This table gives surface energy, ionisation energy and minimum direct gap for 13 films that contain aluminium, all values calculated with PBEsol in VASP.

| crystal | crystal structure | film | surface energy (J/m²) | ionisation energy (eV) | minimum direct gap (eV) |
|---|---|---|---|---|---|
| AlInSbAs(11-20) | P3m1 | 8.7 Å | 0.505 | 5.1 | 1.180 |
| Al6As5P(010) | Cm | 12.0 Å | 0.817 | 5.4 | 1.459 |
| GaAlN2(11-20) | R3m | 7.8 Å | 2.194 | 5.7 | 1.901 |
| Sc3AlInN5(010) | Imm2 | 6.7 Å | 1.124 | 4.0 | 0.863 |
| AlIn2SbAs2(010) | Imm2 | 4.3 Å | 0.487 | 4.8 | 0.974 |
| AlGaInP3(010) | Imm2 | 9.9 Å | 0.840 | 5.3 | 1.351 |
| CaAlCuSb2(11-20) | P3m1 | 8.8 Å | 0.546 | 3.9 | 0.695 |
| AlGaS3(010) | C2/m | 3.6 Å | 0.334 | 5.7 | 1.491 |
| AlIn3P4(11-20) | P3m1 | 6.1 Å | 0.697 | 5.6 | 1.196 |
| AlGaAsN(11-20) | P3m1 | 10.6 Å | -0.108 | 4.5 | 0.339 |
| Al3In2AsP4(100) | Imm2 | 8.0 Å | 0.803 | 5.5 | 1.315 |
| Al4C3(11-20) | R-3m | 5.0 Å | 2.114 | 4.7 | 0.409 |
| AlInSbN(11-20) | P3m1 | 3.9 Å | 0.248 | 5.1 | 1.487 |

Minimum direct gap and ionisation energy tend to rise together, a larger minimum direct gap mostly going with a higher ionisation energy. Although the minimum direct gap of AlInSbN(11-20) is larger than that of AlIn3P4(11-20) (1.487 eV against 1.196 eV), its ionisation energy is lower (5.1 eV against 5.6 eV). The comparison of Sc3AlInN5(010) with Al4C3(11-20) also runs counter to the tendency. The minimum direct gap of Sc3AlInN5(010) is larger (0.863 eV against 0.409 eV), while its ionisation energy (4.0 eV) is lower than that of Al4C3(11-20) (4.7 eV). The mean ionisation energy is 5.5 eV for the 4 crystals that contain phosphorus and 4.8 eV for the remainder.